For this numerical experiment the density and volume per atom of 12 crystals of the CsCl type were calculated with MACE-MPA-0, using MACE, and the results are collected in the following table. The mean atomic mass is included for comparison. It follows from the formula and is not an outcome of the calculations.

| crystal | mean atomic mass (u) | density (g/cm³) | volume per atom (Å³) |
|---|---|---|---|
| TiRu | 74.47 | 8.491 | 14.6 |
| ZrPt | 143.15 | 12.513 | 19.0 |
| CoMo | 77.44 | 9.705 | 13.3 |
| HfMn | 116.71 | 12.144 | 16.0 |
| CsBr | 106.41 | 4.186 | 42.2 |
| ZrOs | 140.73 | 13.130 | 17.8 |
| MgNb | 58.61 | 5.205 | 18.7 |
| SrHg | 144.11 | 7.298 | 32.8 |
| TiOs | 119.05 | 13.387 | 14.8 |
| TiAg | 77.87 | 7.273 | 17.8 |
| AlCo | 42.96 | 6.161 | 11.6 |
| HfOs | 184.36 | 17.763 | 17.2 |

On the whole, the mean atomic mass is higher where the density is higher, even if not every pair of crystals follows this pattern. An exception to the trend appears when TiRu is compared with CsBr. The density of TiRu, 8.491 g/cm³, is higher than that of CsBr, 4.186 g/cm³, and still its mean atomic mass is lower, 74.47 u against 106.41 u. Although its atoms are heavier, CsBr is the less dense of the two, because they take up more room: the volume per atom is 42.2 Å³, against 14.6 Å³ for TiRu. As density is the mean atomic mass divided by the volume per atom, the larger volume accounts for the result. At the upper end of the density values stands HfOs with 17.763 g/cm³, and at the lower end stands CsBr with 4.186 g/cm³.